Results for crystals that contain strontium: Poisson's ratio, elastic constant C44, elastic constant C12 and elastic constant C33

This table holds Poisson's ratio, elastic constant C44, elastic constant C12 and elastic constant C33 of 12 crystals that contain strontium, all worked out by calculation in MACE with MACE-MPA-0.

| crystal | structure | Poisson's ratio | C44 (GPa) | C12 (GPa) | C33 (GPa) |
|---|---|---|---|---|---|
| SrTiAl2O6 | P4/mmm | 0.26 | 90 | 133 | 351.93 |
| SrSbNO2 | I4/mcm | 0.24 | 92 | 73 | 335.82 |
| BaSr2Ta3O9 | P4/mmm | 0.32 | 51 | 98 | 330.70 |
| Sr2ZrHfO6 | P4/mmm | 0.26 | 77 | 77 | 324.26 |
| Sr3Nb2SnO9 | P4/mmm | 0.28 | 58 | 69 | 287.51 |
| Sr2TiBiO6 | P4/mmm | 0.26 | 53 | 57 | 275.40 |
| SrPbO2 | P-3m1 | 0.35 | 21 | 78 | 174.67 |
| Sr2GaAgO4 | P4/mmm | 0.33 | 15 | 54 | 156.72 |
| SrPd2AsP | I4mm | 0.34 | 36 | 34 | 120.27 |
| Sr2HgB2O6 | R-3m | 0.39 | 8 | 85 | 119.03 |
| SrLi4N2 | I4_1/amd | 0.28 | 15 | 15 | 105.17 |
| SrPdO2 | P4/mmm | 0.29 | 35 | 119 | 100.52 |

- The lowest Poisson's ratio is that of SrSbNO2, 0.24. The highest is that of Sr2HgB2O6, 0.39.
- Broadly, as the Poisson's ratio rises here, the elastic constant C44 falls.
- SrPd2AsP and SrLi4N2 are an exception. The Poisson's ratio of SrPd2AsP, 0.34, exceeds that of SrLi4N2, 0.28, yet the elastic constant C44 of SrPd2AsP is higher: 36 GPa against 15 GPa.